Each of the 7 elemental crystals in the table was calculated with OFR2 in VASP, and the table gives the resulting volume per atom and density.

| crystal | structure | volume per atom (Å³) | density (g/cm³) |
|---|---|---|---|
| Ba | bcc | 61.7 | 3.693 |
| Ge | diamond | 22.6 | 5.345 |
| Sn | I4_1/amd | 26.9 | 7.331 |
| In | bcc | 26.0 | 7.337 |
| Mo | bcc | 15.5 | 10.308 |
| Ag | bcc | 16.9 | 10.595 |
| Pt | fcc | 15.1 | 21.421 |

There is a general tendency for a larger volume per atom to go with a lower density. The comparison of Sn with Ge runs against the tendency: the volume per atom of Sn is larger (26.9 Å³ against 22.6 Å³), whereas its density is higher (7.331 g/cm³ against 5.345 g/cm³). It may seem surprising that Sn is denser than Ge while having more volume per atom. The explanation is the mass of its atoms: on average they weigh 119 u, against 73 u for Ge, which more than makes up for the extra volume.